**Crystals that contain magnesium compared by band gaps**

Calculations with HSE03 in VASP supplied the band gaps shown for the 14 crystals that contain magnesium in this table. The crystal structures used here had been relaxed beforehand with LDA. The mean atomic mass needs no calculation of this kind, since it is fixed by the formula of each crystal.

| crystal | structure | mean atomic mass (u) | band gap (eV) |
|---|---|---|---|
| Cs4Mg2SbAsI2 | Cm | 103.1 | 1.77 |
| Mg3Zn2CdSe6 | P3m1 | 65.8 | 2.30 |
| MgTiO3 | R-3 | 24.0 | 5.01 |
| MgSnO3 | R-3 | 38.2 | 4.37 |
| Cs2MgAsI | Ima2 | 98.4 | 1.79 |
| Mg4ZnCdSe6 | P3m1 | 62.4 | 2.50 |
| MgZn4CdSe6 | P3m1 | 72.7 | 2.18 |
| Mg5CdSe6 | P3m1 | 59.0 | 2.75 |
| Mg4CdO5 | Immm | 29.0 | 3.84 |
| MgZnO2 | Cm | 30.4 | 3.52 |
| MgGeO3 | R-3 | 29.0 | 5.85 |
| MgHfBi2O6 | R3 | 71.7 | 4.02 |
| MgTiBi2O6 | R3 | 58.6 | 3.62 |
| Mg4HgO5 | Immm | 37.8 | 1.94 |

As a rule, though with exceptions, a crystal whose band gap is larger has a lower mean atomic mass. Among the crystals that break the pattern are MgHfBi2O6 and Mg4HgO5, where a larger band gap for MgHfBi2O6 (4.02 eV against 1.94 eV) goes with a higher mean atomic mass (71.7 u against 37.8 u). The largest band gap in the set belongs to MgGeO3 (5.85 eV), and the smallest belongs to Cs4Mg2SbAsI2 (1.77 eV).